The table lists the longitudinal speed of sound and lattice parameter a of 10 crystals with the rock-salt structure, calculated with PET-OMat-S in UPET.

| crystal | longitudinal speed of sound (km/s) | a (Å) |
|---|---|---|
| AlN | 10.9 | 4.068 |
| CuO | 5.1 | 4.244 |
| AlAs | 5.3 | 5.309 |
| NaCl | 4.5 | 5.695 |
| KH | 4.4 | 5.702 |
| ScSb | 4.4 | 5.893 |
| GeTe | 3.5 | 6.001 |
| YSb | 4.2 | 6.208 |
| SnTe | 3.3 | 6.405 |
| PbTe | 2.8 | 6.573 |

No crystal in the table exceeds the longitudinal speed of sound of AlN, which is 10.9 km/s, and none falls below that of PbTe, which is 2.8 km/s. With some exceptions, the crystals with larger lattice parameters a are those with lower longitudinal speeds of sound. AlAs and CuO run against this tendency. Although the lattice parameter a of AlAs is larger, 5.309 Å as against 4.244 Å, its longitudinal speed of sound (5.3 km/s) is higher than that of CuO (5.1 km/s). The longitudinal speed of sound decreases at each step of the series GeTe 3.5 km/s, SnTe 3.3 km/s, PbTe 2.8 km/s, in which only one element changes, moving down a group of the periodic table. The 3 crystals that contain tellurium have a mean longitudinal speed of sound of 3.2 km/s. For the others the mean is 5.5 km/s.